Crystals that contain phosphorus: net spin moments per atom

The following table collects the calculated net spin moments per atom of 12 crystals that contain phosphorus. The calculations were carried out in SIESTA at the LDA level. All calculations use structures relaxed beforehand with rev-vdW-DF2. The column of mean atomic masses does not derive from the calculations. It follows from the composition given by the formula.

```
crystal    structure  net moment per atom (μB)  mean atomic mass (u)
NiPS3           C2/m                       0.0                  37.2
Mn2P2CO2        C2/m                       0.0                  30.8
MnPS3           C2/m                       0.0                  36.4
MnBePCl           Cm                       0.0                  32.6
Mn2PBr          P3m1                       0.1                  55.2
NiPO3           C2/m                       0.4                  27.5
MnGeP2Se6         C2                       0.5                  66.3
FeCoP2S6          C2                       0.5                  36.9
MnBi2P2I2       R-3m                       0.7                 112.7
MnPSe3           R-3                       0.9                  64.6
Fe2PBr          P4mm                       1.1                  55.6
Mn2PI           P3m1                       2.2                  66.9
```

Crystals with a higher mean atomic mass tend to have a larger net spin moment per atom as well. The tendency does not hold for NiPS3 and NiPO3. With a mean atomic mass of 37.2 u, NiPS3 exceeds NiPO3 (27.5 u), but the net spin moment per atom of NiPS3, 0.0 μB, is smaller than that of NiPO3, 0.4 μB. For MnGeP2Se6 and Mn2PI, nearly equal values of mean atomic mass (66.3 u, 66.9 u) are accompanied by clearly different values of net spin moment per atom (0.5 μB, 2.2 μB).